Values of mean nearest-neighbour distance, shear modulus and longitudinal speed of sound for 13 crystals that contain phosphorus are given below. They were calculated with UPET at the PET-MAD-S 1.6 level.

```
crystal            mean nearest-neighbour distance (Å)  shear modulus (GPa)  longitudinal speed of sound (km/s)
Ga2In2Sb3P (R3m)                                 2.634                23.87                                 3.9
In10SbAs6P3 (P1)                                 2.604                25.40                                 4.1
Al3GaBi2SbP (Cm)                                 2.531                30.32                                 4.2
YP (zinc blende)                                 2.723                 5.18                                 4.5
AlInSbP (Cm)                                     2.507                28.79                                 4.6
Ga7Sb3P4 (Cm)                                    2.421                40.49                                 4.9
MgSiAsP (R3m)                                    2.343                22.89                                 5.5
Al6SbAs3P2 (P31m)                                2.436                39.88                                 6.0
Ga5AsP2N2 (Cm)                                   2.093                63.33                                 6.0
Al3As2P (I-4m2)                                  2.422                42.23                                 6.2
Nb2AsP (Cm)                                      2.556                95.54                                 6.3
Ga2BP3 (Cmc2_1)                                  2.107                72.69                                 7.0
B6P5N (P31m)                                     1.806               174.45                                11.7
```

Crystals with a higher shear modulus mostly have a higher longitudinal speed of sound as well. Al3GaBi2SbP and MgSiAsP go against this tendency. Al3GaBi2SbP has the higher shear modulus of the two (30.32 GPa against 22.89 GPa). Yet its longitudinal speed of sound is lower: 4.2 km/s against 5.5 km/s.

Another case is Ga2In2Sb3P compared with YP. Ga2In2Sb3P has the higher shear modulus of the two, 23.87 GPa, while YP has 5.18 GPa. However, the longitudinal speed of sound of Ga2In2Sb3P is 3.9 km/s, which is lower than the value for YP, 4.5 km/s. For B6P5N the shear modulus is 174.45 GPa, the highest value here. For YP it is 5.18 GPa, the lowest value.